### Lattice parameter a, elastic constant C12, heat capacity at 300 K and linear thermal expansion coefficient at 300 K of crystals with the Heusler structure that contain tin

This brief covers 8 crystals with the Heusler structure that contain tin. For each, it gives lattice parameter a, elastic constant C12, heat capacity at 300 K and linear thermal expansion coefficient at 300 K. The values come from PET-OMAD-S calculations run in UPET 0.3.1.

```
crystal  a (Å)  C12 (GPa)  isobaric heat capacity at 300 K (J/(K·mol of atoms))  linear thermal expansion at 300 K (×10⁻⁶/K)
LuPd2Sn  6.621      109.2                                                 25.70                                         18.7
YAu2Sn   6.925       93.8                                                 25.56                                         18.0
ScNi2Sn  6.173      111.8                                                 24.40                                         15.0
HfNi2Sn  6.202      136.0                                                 24.92                                         14.7
MgNi2Sn  6.093      105.7                                                 24.13                                         16.3
LuNi2Sn  6.316      103.1                                                 25.14                                         16.9
Ni2AgSn  6.079      146.2                                                 24.60                                         14.8
ScPd2Sn  6.490      118.0                                                 25.05                                         16.9
```

The linear thermal expansion coefficient at 300 K and the lattice parameter a tend to rise together. Crystals with a larger linear thermal expansion coefficient at 300 K mostly have a larger lattice parameter a. Not every pair fits. For MgNi2Sn, the linear thermal expansion coefficient at 300 K is 16.3 ×10⁻⁶/K, larger than the 14.7 ×10⁻⁶/K of HfNi2Sn. Its lattice parameter a of 6.093 Å is smaller than the 6.202 Å of HfNi2Sn. LuPd2Sn has the largest linear thermal expansion coefficient at 300 K in the table: 18.7 ×10⁻⁶/K. HfNi2Sn has the smallest: 14.7 ×10⁻⁶/K.